### Crystals that contain nitrogen: calculated formation energy and mean nearest-neighbour distance

We report the formation energy and mean nearest-neighbour distance of 10 crystals that contain nitrogen. All values were obtained from MACE-MPA-0 calculations performed with MACE 0.3.16.

\begin{tabular}{lrr}
\hline
crystal & formation energy (eV/atom) & mean nearest-neighbour distance (Å) \\
\hline
HfTaN2 (P4/mmm) & -1.36 & 2.241 \\
Ba6SiTeN2 (P-6m2) & -0.64 & 2.897 \\
Cr3InN (Pm-3m) & -0.10 & 2.128 \\
HfMo2N3 (P-6m2) & -0.66 & 2.213 \\
Dy3AlN (Pm-3m) & -0.95 & 2.588 \\
VMoN2 (P4/mmm) & -0.56 & 2.108 \\
ZrNb2CrN4 (Cm) & -0.88 & 2.162 \\
AlGaIn2N4 (I-4) & -0.46 & 1.983 \\
AlB3N4 (P-43m) & -1.02 & 1.644 \\
Sc3GaIn2N6 (R3) & -0.91 & 2.057 \\
\hline
\end{tabular}

Of all entries, Cr3InN shows the highest formation energy, -0.10 eV/atom, whereas the formation energy of HfTaN2, -1.36 eV/atom, is the lowest. The mean nearest-neighbour distance and the formation energy do not appear to be correlated in any systematic way for these crystals.